## Volume per atom and net spin moment per atom in crystals that contain copper

Listed are 11 crystals that contain copper with their volume per atom and net spin moment per atom, as calculated with PBE+D3(BJ) in VASP. The column for mean atomic mass reflects the formula alone, not the calculations.

```
crystal             volume per atom (Å³)  mean atomic mass (u)  net moment per atom (μB)
CuSO4 (F-43m)                      20.22                 26.60                      0.17
CuSe2C2N2 (P-1)                    18.45                 39.07                      0.13
CuCl2 (C2/m)                       21.54                 44.82                      0.33
ZnCuCl4 (P-4m2)                    23.36                 45.12                      0.15
VCuPCl (Pmm2)                      14.92                 45.23                      0.00
CoCuS2 (P-6m2)                     15.78                 46.65                      0.43
Cd3Cu5O8 (Imm2)                    12.69                 48.93                      0.06
GaCuS2 (P-6m2)                     20.08                 49.35                      0.12
CuSnO2 (Imma)                      16.64                 53.56                      0.17
Cd3Cu2Sn3O8 (P4mm)                 14.14                 59.28                      0.01
Ni3CuI8 (C2/m)                     27.88                104.57                      0.44
```

The net spin moment per atom broadly follows the volume per atom: crystals whose volume per atom is larger mostly have a larger net spin moment per atom. The tendency does not hold for ZnCuCl4 and CoCuS2: the volume per atom of ZnCuCl4 is larger (23.36 Å³ against 15.78 Å³), while its net spin moment per atom is smaller (0.15 μB against 0.43 μB).